## Crystals of space group Imm2: longitudinal speed of sound, shear modulus and mean nearest-neighbour distance

For 13 crystals of space group Imm2, the table reports the longitudinal speed of sound, shear modulus and mean nearest-neighbour distance. These are calculated values: MACE 0.3.16 was used with MACE-MPA-0 throughout.

| crystal | longitudinal speed of sound (km/s) | shear modulus (GPa) | mean nearest-neighbour distance (Å) |
|---|---|---|---|
| TaNbCr2O8 | 7.22 | 86.0 | 1.972 |
| ScTa2VO8 | 6.84 | 89.6 | 1.997 |
| Mg2Zn2CdO5 | 5.82 | 36.3 | 2.021 |
| NbVN2 | 8.30 | 124.3 | 2.141 |
| W3MoC4 | 7.36 | 227.7 | 2.188 |
| CoNi2Si3Ge3 | 5.67 | 43.5 | 2.399 |
| AlGaInP3 | 6.04 | 39.7 | 2.426 |
| Mg2Zn2CdS5 | 5.19 | 22.4 | 2.428 |
| Al3In2As3P2 | 5.40 | 32.7 | 2.453 |
| Co3Pd | 5.58 | 85.4 | 2.517 |
| Mg2Zn2CdSe5 | 4.11 | 19.0 | 2.558 |
| CoTc3 | 6.29 | 100.2 | 2.598 |
| Sr6GeSnO2 | 4.39 | 31.9 | 2.711 |

Of all crystals in the table, W3MoC4 has the highest shear modulus (227.7 GPa) and Mg2Zn2CdSe5 the lowest (19.0 GPa). The shear modulus and the longitudinal speed of sound tend to go together in this table: a higher shear modulus usually comes with a higher longitudinal speed of sound. Compare Co3Pd with Mg2Zn2CdO5. Although Co3Pd has the higher shear modulus (85.4 GPa, against 36.3 GPa for Mg2Zn2CdO5), its longitudinal speed of sound of 5.58 km/s is lower than the 5.82 km/s of Mg2Zn2CdO5. CoTc3 and TaNbCr2O8 also go against the tendency. Of the two, CoTc3 has the higher shear modulus (100.2 GPa versus 86.0 GPa), and still its longitudinal speed of sound is lower, with 6.29 km/s for CoTc3 against 7.22 km/s for TaNbCr2O8. Among the crystals, 3 contain cadmium. Their mean shear modulus is 25.9 GPa, compared with 86.1 GPa for the others.